**Calculated density of states near the Fermi level, volume per atom and density for crystals of two elements**

The numbers below are calculated, not measured: density of states near the Fermi level, volume per atom and density for 7 crystals of two elements, obtained with r2SCAN+rVV10 in the unnamed code. The mean atomic mass isn't a calculated result. It follows directly from the chemical formula.

```
crystal           mean atomic mass (u)  DOS within 0.2 eV of the Fermi level (states/eV per atom)  volume per atom (Å³)  density (g/cm³)
Au5Sn (R32)                     183.93                                                        0.3                  18.1            16.92
W2N (P-31m)                     127.23                                                        0.5                  12.2            17.34
Ru8W (I4/mmm)                   110.27                                                        1.1                  13.7            13.36
In2Cu (P4/mmm)                   97.73                                                        0.3                  20.7             7.83
MoAs (Pnma)                      85.44                                                        0.5                  16.1             8.80
V3Co (Pm-3n)                     52.94                                                        0.6                  12.2             7.21
Co3Si (P6_3/mmc)                 51.22                                                        0.9                  10.1             8.46
```

On the whole, density of states near the Fermi level and volume per atom move in opposite directions here. Where the density of states near the Fermi level is higher, the volume per atom is usually smaller. Compare Ru8W with W2N. Although Ru8W has the higher density of states near the Fermi level, 1.1 states/eV per atom against 0.5 states/eV per atom, its volume per atom of 13.7 Å³ is larger than that of W2N, 12.2 Å³.